## Crystals that contain copper: densities of states near the Fermi level from calculation

Using VASP 6.6.1 at the OFR2 level, the densities of states near the Fermi level were worked out for 12 crystals that contain copper, as the table shows. Before these calculations, the crystal structures had been relaxed with r2SCAN. The mean atomic mass in the table was not a result of the calculations. It followed directly from the chemical formula.

| crystal | structure | DOS within 0.2 eV of the Fermi level (states/eV per atom) | mean atomic mass (u) |
|---|---|---|---|
| CuGeSbSe | R3m | 0.119 | 84.23 |
| CuGeBiSe | R3m | 0.123 | 106.03 |
| CuGeAsSe | R3m | 0.160 | 72.52 |
| CaCu4As2 | R-3m | 0.205 | 63.44 |
| ZrCu2Si2 | I4/mmm | 0.259 | 54.90 |
| Al2Cu | I4/mcm | 0.336 | 39.17 |
| CoCuSn4 | P4/mmm | 0.430 | 99.55 |
| CoCu7 | P-6m2 | 0.502 | 62.97 |
| TiCu7 | P-6m2 | 0.543 | 61.59 |
| Cu3BiTe4 | I-42m | 0.594 | 113.75 |
| Cu8Ru | I4/mmm | 0.688 | 67.72 |
| VCu3 | P6_3/mmc | 0.890 | 60.40 |

Among these crystals, VCu3 had the highest density of states near the Fermi level, at 0.890 states/eV per atom, and CuGeSbSe the lowest, at 0.119 states/eV per atom. Knowing the mean atomic mass of a crystal here said little about its density of states near the Fermi level.